Zirconium-doped crystals that contain selenium and their substitution energy and distance to the site's neighbours

This table collects substitution energy and distance to the site's neighbours for 7 zirconium-doped crystals that contain selenium, each calculated with r2SCAN in the unnamed plane-wave code.

| crystal | crystal structure | defect | substitution energy (eV) | mean distance to neighbours (Å) |
|---|---|---|---|---|
| Cu3BiSe4 | I-42m | Zr-doped, cell of 32 atoms | -2.966 | 2.573 |
| Cu2ZnSnSe4 | I-42m | Zr-doped, cell of 40 atoms | -2.390 | 2.561 |
| In5AgSe4S4 | P-42m | Zr-doped, cell of 28 atoms | -1.079 | 2.501 |
| Ti3Se4 | P6_3/m | Zr-doped, cell of 28 atoms | -0.310 | 2.671 |
| TiSe | NiAs type | Zr-doped, cell of 36 atoms | -0.230 | 2.671 |
| HfTiSe4 | – | Zr-doped, sheet, cell of 36 atoms | -0.048 | 2.675 |
| Ti5Se4 | I4/m | Zr-doped, cell of 27 atoms | -0.013 | 2.748 |

Of all entries, Zr-doped Ti5Se4 has the highest substitution energy (-0.013 eV) and Zr-doped Cu3BiSe4 the lowest (-2.966 eV). On the whole, distance to the site's neighbours follows substitution energy: where the substitution energy is higher, the distance to the site's neighbours tends to be larger.

The trend does not hold for Zr-doped In5AgSe4S4 and Zr-doped Cu3BiSe4. Although the substitution energy of Zr-doped In5AgSe4S4 is higher (-1.079 eV versus -2.966 eV), its distance to the site's neighbours is smaller (2.501 Å versus 2.573 Å). Averaged over the 4 crystals that contain titanium, the substitution energy is -0.150 eV. The remaining crystals average -2.145 eV.